Films with (100) faces that contain oxygen compared by minimum direct gap and ionisation energy

Here 12 films with (100) faces that contain oxygen appear with their minimum direct gap and ionisation energy, each computed with PBE+D3(BJ) using VASP 6.6.1. We take the crystal structures from an earlier relaxation with PBEsol.

| crystal | crystal structure | film | minimum direct gap (eV) | ionisation energy (eV) |
|---|---|---|---|---|
| Bi2SO2(100) | I4/mmm | 3.8 Å | 1.731 | 4.94 |
| Mg2Ge3O8(100) | – | 10 Å, Mg at the surface | 3.436 | 5.49 |
| Li3SbO4(100) | I4/mmm | 10.4 Å | 1.898 | 5.76 |
| MgGe3SnO8(100) | – | 10 Å, Sn at the surface | 3.476 | 6.06 |
| AlInO3(100) | C2/m | 18.9 Å | 2.681 | 6.61 |
| MgZnGe3O8(100) | – | 10 Å, Zn at the surface | 3.135 | 6.78 |
| SiGeN2O(100) | P2_1 | 19.2 Å | 3.083 | 6.80 |
| SiGeO4(100) | Pmn2_1 | 8.4 Å | 1.121 | 6.86 |
| BeO(100) | P4_2/mnm | 11.5 Å | 5.839 | 6.93 |
| SiO2(100) | P4_12_12 | 10.1 Å | 2.353 | 7.05 |
| GeO2(100) | rutile | 13.3 Å | 2.035 | 8.30 |
| AlPO4(100) | I-4 | 10.1 Å | 3.907 | 8.40 |

Knowing the ionisation energy tells us little about the minimum direct gap here.